I ran LDA calculations in CP2K 2026.2 for 7 crystals of space group P2/m that contain selenium, and the table gives the resulting lattice parameter a and formation energy. I took the mean atomic mass directly from the formula, as it did not come out of the calculations.

| crystal | mean atomic mass (u) | a (Å) | formation energy (eV/atom) |
|---|---|---|---|
| Ga4Te3Se3 | 89.86 | 6.704 | -0.29 |
| Cd3SeS2 | 80.05 | 6.689 | -0.54 |
| Al4Se3S3 | 44.10 | 6.118 | -1.00 |
| Sb4Se3S3 | 82.01 | 6.767 | -0.25 |
| Sn3SeS2 | 83.20 | 7.058 | -0.44 |
| In4Se3S3 | 79.24 | 6.640 | -0.57 |
| Zn3SeS2 | 56.54 | 6.429 | -0.57 |

There was a general tendency for a higher mean atomic mass to go with a larger lattice parameter a. One exception was Ga4Te3Se3: its mean atomic mass was higher than that of Sb4Se3S3 (89.86 u against 82.01 u), yet its lattice parameter a was smaller (6.704 Å against 6.767 Å). Of all the crystals in the table, Sn3SeS2 came out with the largest lattice parameter a, 7.058 Å, while Al4Se3S3 came out with the smallest lattice parameter a, 6.118 Å.